PBE calculations performed in VASP 6.6.1 provide the density and volume per atom of the 20 crystals that contain beryllium collected here. The mean atomic mass listed in the table is obtained from the formula and does not depend on the calculations.

```
crystal	density (g/cm³)	mean atomic mass (u)	volume per atom (Å³)
Be2WN3 (Cmmm)	7.80	40.6	8.65
BaBe5H10 (Pm)	2.16	12.0	9.23
LiBe (NiAs type)	1.28	8.0	10.31
LiBe4 (Pmmm)	1.37	8.6	10.41
YbBe5 (F-43m)	5.22	36.4	11.57
BeAl2 (P6/mmm)	2.42	21.0	14.40
MgBe (CsCl type)	1.88	16.7	14.68
BeCd (CsCl type)	6.72	60.7	15.01
Be2Se (Cm)	3.49	32.3	15.39
Be7S (P-43m)	1.27	11.9	15.55
BeAl2 (cubic Laves)	2.18	21.0	15.97
Be2Te (CdI2 type)	5.03	48.5	16.03
BeS (P4mm)	1.95	20.5	17.51
Be3CdSe4 (P-43m)	4.68	56.9	20.20
BeSe3 (P6/mmm)	4.80	61.5	21.27
ZnBe2Se3 (P4/mmm)	3.33	53.4	26.60
Zr2BeS4 (F-43m)	2.76	45.7	27.47
Sc2BeTe4 (P-6m2)	4.38	87.0	33.01
BeCd3S4 (F-43m)	2.85	59.3	34.62
La2BeSe4 (R3m)	3.17	86.1	45.07
```

Be2WN3 and Be7S mark the two ends of the density range, at 7.80 g/cm³ and 1.27 g/cm³ respectively. A higher mean atomic mass is, for most entries, accompanied by a higher density.

The trend does not hold for La2BeSe4 and Be2WN3. Although the mean atomic mass of La2BeSe4, 86.1 u, is higher than that of Be2WN3, 40.6 u, the density of La2BeSe4 (3.17 g/cm³) is lower than that of Be2WN3 (7.80 g/cm³). That La2BeSe4 is less dense than Be2WN3 while having heavier atoms is explained by the greater room its atoms occupy, with a volume per atom of 45.07 Å³ against 8.65 Å³. Density is mean atomic mass divided by volume per atom, so this is the whole explanation.